The lattice parameter a, minimum optical phonon frequency and birefringence of 9 crystals of space group R-3c were calculated with r2SCAN in the unnamed code and are tabulated below.

| crystal | a (Å) | min. optical phonon at Γ (cm⁻¹) | birefringence, extraordinary less ordinary index |
|---|---|---|---|
| MgCO3 | 4.6365 | 218 | −0.18 |
| Al2O3 | 4.7589 | 306 | −0.01 |
| CdCO3 | 4.9438 | 90 | −0.22 |
| YAlO3 | 5.2599 | 32 | −0.05 |
| LaAlO3 | 5.3680 | 32 | −0.01 |
| YGaO3 | 5.4255 | −101 | −0.08 |
| Lu2O3 | 5.6312 | 112 | −0.06 |
| Y2O3 | 5.7835 | 153 | −0.05 |
| SrHfO3 | 5.8005 | −32 | −0.03 |

The birefringence averages -0.02 among the 3 crystals that contain aluminium and -0.10 among the rest. Across the table, lattice parameter a does not follow birefringence in any evident way. In the table, negative phonon frequencies denote imaginary frequencies, which indicate that the structure is not stable in this form.